Values of distance to the site's neighbours, density of states near the Fermi level and change in volume per atom for point defects in crystals that contain nickel

With PBE in Quantum ESPRESSO 7.5, the distance to the site's neighbours, density of states near the Fermi level and change in volume per atom were calculated for 10 point defects in crystals that contain nickel, and the table collects the results.

```
crystal,crystal structure,defect,mean distance to neighbours (Å),DOS within 0.4 eV of the Fermi level (states/eV per atom),change in volume (%)
Al2Ni3Ag3,Pmm2,25% Cd,2.755,0.620,2.758
ZnNiSn2,P-3m1,"25% Ag, −2% biaxial strain in the (0001) plane",2.814,0.407,2.025
Zn2Al3Ni5,P4/mmm,20% Fe,2.589,0.554,1.298
Al4NiCu2Ru,Cmmm,12.5% Pd,2.757,0.379,0.602
LaNiIrAs2,P4/nmm,"Cu-doped, cell of 30 atoms",2.544,0.497,0.532
Ni7Pt,Fm-3m,"Cu-doped, cell of 32 atoms",2.560,1.500,0.228
Al3Ni2,P-3m1,"Ga-doped, cell of 30 atoms",2.440,0.292,0.105
TiCoNiSi3,R3m,"Mo-doped, −1% biaxial strain in the (0001) plane, cell of 24 atoms",2.596,0.263,-0.456
AlGaNi2,P4/mmm,25% Si,2.396,0.409,-1.161
SrNi2As2,I4/mmm,"25% P, +3% biaxial strain in the (001) plane",2.236,0.544,-2.143
```

- No crystal in the table exceeds the change in volume per atom of Al2Ni3Ag3 with 25% Cd (2.758 %), and none falls below that of SrNi2As2 with 25% P (-2.143 %).
- A larger change in volume per atom mostly goes with a larger distance to the site's neighbours.
- The tendency does not hold for Cu-doped LaNiIrAs2 and Mo-doped TiCoNiSi3: the change in volume per atom of Cu-doped LaNiIrAs2 is larger (0.532 % against -0.456 %), but its distance to the site's neighbours, 2.544 Å, is smaller than that of Mo-doped TiCoNiSi3, 2.596 Å.